Computed values of volume per atom and effective hole mass for crystals of space group I-42m

Every value in the table below is a calculated one: Quantum ESPRESSO 7.5 was used with PBEsol to obtain the volume per atom and effective hole mass of 9 crystals of space group I-42m.

| crystal | volume per atom (Å³) | hole mass (mₑ) |
|---|---|---|
| AlGa3P4 | 20.18 | 0.2 |
| AlCd2AgSe4 | 26.02 | 0.3 |
| Ga3InP4 | 21.28 | 0.2 |
| CdCu2SiTe4 | 27.45 | 0.1 |
| ZrTi3O8 | 10.12 | 1.4 |
| CaLi2GeO4 | 10.76 | 2.3 |
| HfAl2PbO6 | 10.29 | 0.7 |
| K6ZnCdH10 | 17.29 | 1.8 |
| CaLi2PbO4 | 12.24 | 3.5 |

Crystals with a larger volume per atom tend to have a smaller effective hole mass, although the trend is not strict. Not every pair follows this pattern. Compare CaLi2PbO4 and ZrTi3O8: CaLi2PbO4 has the larger volume per atom, 12.24 Å³ to 10.12 Å³, and still its effective hole mass, 3.5 mₑ, is larger than the 1.4 mₑ of ZrTi3O8. K6ZnCdH10 and HfAl2PbO6 likewise do not follow this pattern. With 17.29 Å³, K6ZnCdH10 has a larger volume per atom than HfAl2PbO6, which has 10.29 Å³, but the effective hole mass of K6ZnCdH10 (1.8 mₑ) is larger than that of HfAl2PbO6 (0.7 mₑ).